Calculated Fermi velocity, mean nearest-neighbour distance and density of states near the Fermi level for crystals of two elements

The Fermi velocity, mean nearest-neighbour distance and density of states near the Fermi level given below for 16 crystals of two elements come from calculations with r2SCAN in the unnamed code.

```
crystal  structure  mean Fermi velocity (×10⁵ m/s)  mean nearest-neighbour distance (Å)  DOS within 0.2 eV of the Fermi level (states/eV per atom)
TaC2        P6/mmm                           7.946                               2.0470                                                       0.43
AlCu        P4/nmm                           9.336                               2.5307                                                       0.23
WMo         P4/nmm                           5.561                               2.7342                                                       0.46
LaNi          Cmcm                           4.033                               2.8301                                                       0.82
SnN      rock salt                           8.404                               2.4269                                                       0.42
TiGe3       I4/mmm                           5.410                               2.6966                                                       0.57
TaRe2    CdI2 type                           6.376                               2.7173                                                       0.72
TiNi     CsCl type                           3.657                               2.5892                                                       1.25
LaH      NiAs type                           3.249                               2.6499                                                       0.62
Ti2Ni        P-3m1                           3.114                               2.5768                                                       1.01
ZrAu        P4/nmm                           4.912                               2.8735                                                       0.50
LiAg      I4_1/amd                           9.224                               2.8086                                                       0.31
AuSi     NiAs type                           8.957                               2.6291                                                       0.37
TiSn     NiAs type                           3.295                               2.8131                                                       0.51
YbSe     rock salt                           1.244                               2.9116                                                       0.63
Ta3In       P4/mmm                           4.021                               2.8681                                                       0.53
```

Of all the crystals listed, TiNi has the highest density of states near the Fermi level (1.25 states/eV per atom) and AlCu the lowest (0.23 states/eV per atom). The Fermi velocity tends to run against the density of states near the Fermi level, being lower for most crystals whose density of states near the Fermi level is higher. TaRe2 and TiSn go against this tendency: with a density of states near the Fermi level of 0.72 states/eV per atom, TaRe2 exceeds TiSn (0.51 states/eV per atom) in this respect, yet its Fermi velocity, 6.376 ×10⁵ m/s, is higher than that of TiSn, 3.295 ×10⁵ m/s. The 3 crystals that contain nickel have a mean density of states near the Fermi level of 1.03 states/eV per atom, compared with 0.48 states/eV per atom for the others.